## Computed density and c-axis product of resistivity and mean free path of crystals of two elements

This entry collects density and c-axis product of resistivity and mean free path of 10 crystals of two elements, each obtained with r2SCAN in the unnamed plane-wave code.

| crystal | structure | density (g/cm³) | c-axis product of resistivity and mean free path (×10⁻¹⁶ Ω m²) |
|---|---|---|---|
| IrB2 | P6_3/mmc | 12.5 | 5.503 |
| WMo2 | P4/mmm | 13.2 | 7.097 |
| AlNi | CsCl type | 6.1 | 7.346 |
| PtRu2 | CdI2 type | 15.5 | 8.254 |
| AgPt5 | P4/mmm | 19.2 | 14.957 |
| CaGe2 | R-3m | 4.3 | 56.965 |
| Zr3Ag | I4/mmm | 7.4 | 13.081 |
| Pt3Ru | P4/mmm | 19.2 | 7.886 |
| CuPt3 | P4/mmm | 18.7 | 6.291 |
| W2Si3 | I4/mmm | 11.0 | 12.218 |

The table gives no sign of a systematic relation between c-axis product of resistivity and mean free path and density.